Using CP2K with revPBE+D3(BJ), I obtained minimum direct gap and electron affinity for 9 films that contain gallium. These are listed in the table. Before these calculations, I had relaxed the crystal structures with PBE.

| crystal | crystal structure | film | minimum direct gap (eV) | electron affinity (eV) |
|---|---|---|---|---|
| LaGaO3(11-20) | R-3c | 11.2 Å | 2.64 | 3.434 |
| AlGaO3(11-20) | R-3 | 4.9 Å | 2.01 | 4.617 |
| GaInO3(100) | C2/m | 6.5 Å | 1.90 | 4.837 |
| Al2GaIn2P5(11-20) | R3m | 8.0 Å | 1.75 | 4.058 |
| AlGaInP3(010) | Cm | 8.0 Å | 1.69 | 3.989 |
| GaAlN2(100) | Pmn2_1 | 4.8 Å | 1.63 | 3.698 |
| Ga2SbAs(11-20) | P3m1 | 4.2 Å | 1.61 | 3.498 |
| GaInAsN(11-20) | P3m1 | 3.7 Å | 1.37 | 3.671 |
| GaInCu2O4(11-20) | P-3m1 | 8.0 Å | 0.18 | 4.324 |

I find the largest electron affinity for GaInO3(100) (4.837 eV) and the smallest for LaGaO3(11-20) (3.434 eV). In this table, knowing the minimum direct gap of a crystal tells me little about its electron affinity.